**Calculated densities of crystals that contain indium**

Calculations with rev-vdW-DF2 in VASP yield the densities of 7 crystals that contain indium, which the table collects. The mean atomic mass is not a result of the calculations but follows directly from the formula.

```
crystal,structure,mean atomic mass (u),density (g/cm³)
InTe,I4/mcm,121.2,6.27
InSe,R3m,96.9,5.38
In2Au,antifluorite,142.2,9.63
InTe,rock salt,121.2,6.60
InSe,P-6m2,96.9,5.39
InPd,rock salt,110.6,9.08
InAs,wurtzite,94.9,5.41
```

On the whole, a higher mean atomic mass goes with a higher density. InTe (I4/mcm) and InPd go against this tendency: InTe (I4/mcm) has the higher mean atomic mass of the two (121.2 u against 110.6 u), yet its density, 6.27 g/cm³, is lower than that of InPd, 9.08 g/cm³. That InTe (I4/mcm) is less dense than InPd although its atoms are heavier is explained by the space they occupy. Each atom of InTe (I4/mcm) takes 32.11 Å³, each atom of InPd only 20.23 Å³. The density ranges from 5.38 g/cm³ for InSe (R3m) to 9.63 g/cm³ for In2Au.